# The elastic constant C33, Poisson's ratio and Young's modulus of crystals of space group P-3m1

Here we have 10 crystals of space group P-3m1. For each one the table gives the elastic constant C33, Poisson's ratio and Young's modulus. These are calculated values, from SevenNet-l3i5 runs in SevenNet 0.13.0.

<table>
<tr><th>crystal</th><th>C33 (GPa)</th><th>Poisson's ratio</th><th>Young's modulus (GPa)</th></tr>
<tr><td>CoCu3Sn4</td><td>134</td><td>0.412</td><td>47.8</td></tr>
<tr><td>Cu5AuSn6</td><td>111</td><td>0.385</td><td>51.1</td></tr>
<tr><td>AlGaAg2O4</td><td>407</td><td>0.350</td><td>130.6</td></tr>
<tr><td>LaYMn2O6</td><td>225</td><td>0.327</td><td>149.3</td></tr>
<tr><td>MnPd9Pt2</td><td>281</td><td>0.346</td><td>159.7</td></tr>
<tr><td>ZrCrN2</td><td>419</td><td>0.311</td><td>204.5</td></tr>
<tr><td>Co3Ni2Ru</td><td>387</td><td>0.352</td><td>209.8</td></tr>
<tr><td>La2YAl3O9</td><td>383</td><td>0.289</td><td>249.9</td></tr>
<tr><td>Zr2TaC2N</td><td>404</td><td>0.278</td><td>336.7</td></tr>
<tr><td>HfNbC2</td><td>603</td><td>0.272</td><td>352.2</td></tr>
</table>

- Start with the extremes. HfNbC2 has the highest Young's modulus in the table, at 352.2 GPa. CoCu3Sn4 has the lowest, at 47.8 GPa.
- A rough rule holds in this set. A higher Young's modulus tends to come with a lower Poisson's ratio. Treat it as a tendency only.
- The trend does not hold for every pair. Compare Co3Ni2Ru with LaYMn2O6. The Young's modulus of Co3Ni2Ru is 209.8 GPa, that of LaYMn2O6 is 149.3 GPa. But the Poisson's ratio of Co3Ni2Ru is higher, at 0.352 against 0.327.